## Volume per atom and formation energy of crystals of two elements

Below are 9 crystals of two elements. Their volume per atom and formation energy come from calculations with MACE-MPA-0 in MACE 0.3.16. The mean atomic mass is fixed by the formula. The calculations do not change it.

| crystal | structure | volume per atom (Å³) | mean atomic mass (u) | formation energy (eV/atom) |
|---|---|---|---|---|
| Ge7C | Cm | 20.24 | 65 | 0.2802 |
| CoCu3 | R-3m | 11.69 | 62 | 0.0771 |
| CoRh | Amm2 | 12.85 | 81 | 0.0612 |
| CaCu5 | F-43m | 14.86 | 60 | -0.0525 |
| MnNi | CsCl type | 12.63 | 57 | -0.0719 |
| Nb2Mo3 | C2/m | 16.58 | 95 | -0.0813 |
| Cr2C | P-31m | 9.68 | 39 | -0.1247 |
| FeSi | NiAs type | 11.02 | 42 | -0.3718 |
| InS | rock salt | 22.57 | 73 | -0.3992 |

In the table, the volume per atom ranges from 9.68 Å³ for Cr2C to 22.57 Å³ for InS. So InS has the largest volume per atom and Cr2C the smallest volume per atom. Crystals with a larger volume per atom mostly have a higher mean atomic mass as well. This is a trend, not a strict rule. Ge7C and CoRh go against this trend. The volume per atom of Ge7C is larger (20.24 Å³ against 12.85 Å³). But its mean atomic mass is lower (65 u against 81 u). One more exception is InS compared with Nb2Mo3. Its volume per atom is larger, 22.57 Å³ against 16.58 Å³. Its mean atomic mass is lower, 73 u against 95 u. Compare CoRh and MnNi. Their volume per atom is nearly equal, at 12.85 Å³ and 12.63 Å³. Their mean atomic mass differs clearly, at 81 u and 57 u.